How crystals that contain tin compare: band gaps

Here are 16 crystals that contain tin with their band gaps. None of these numbers were measured. They come from r2SCAN calculations run in GPAW. The atom positions and cell shapes come from an earlier relaxation with LDA. One column needs no calculation. The mean atomic mass comes straight from the formula.

```
crystal     structure  mean atomic mass (u)  band gap (eV)
Li8SnO6        P6_3cm                 18.01          3.132
SnSiO4           Cmmm                 35.13          3.234
MgSnO3            R-3                 38.20          3.677
SrCaSn2O6        Imm2                 46.11          3.122
BaSrTiSnO6      F-43m                 48.75          3.727
SnO2         I4_1/amd                 50.24          2.509
K2SnBiAsS6         P3                 61.20          1.726
Ba4ZrSnO8        C2/m                 63.37          3.942
Si2Ge9Sn           Cm                 69.05          0.394
ZrSnPb2O6         R3m                 72.03          3.482
Si4GeSn5         Imm2                 77.85          0.641
Ge7Sn              R3                 78.39          0.000
GeSn2C            R3m                 80.52          0.000
GeSn        NiAs type                 95.67          0.000
GeSn         wurtzite                 95.67          0.000
GeSnTe2            Cm                111.63          0.231
```

On average, the band gap is 0.181 eV for the 7 crystals that contain germanium, and 3.172 eV for the others. As a rule, the band gap goes down as the mean atomic mass goes up. It is a tendency, not a law. Not every crystal fits. Ba4ZrSnO8 has a higher mean atomic mass than Li8SnO6, 63.37 u against 18.01 u. Yet its band gap is larger, 3.942 eV against 3.132 eV.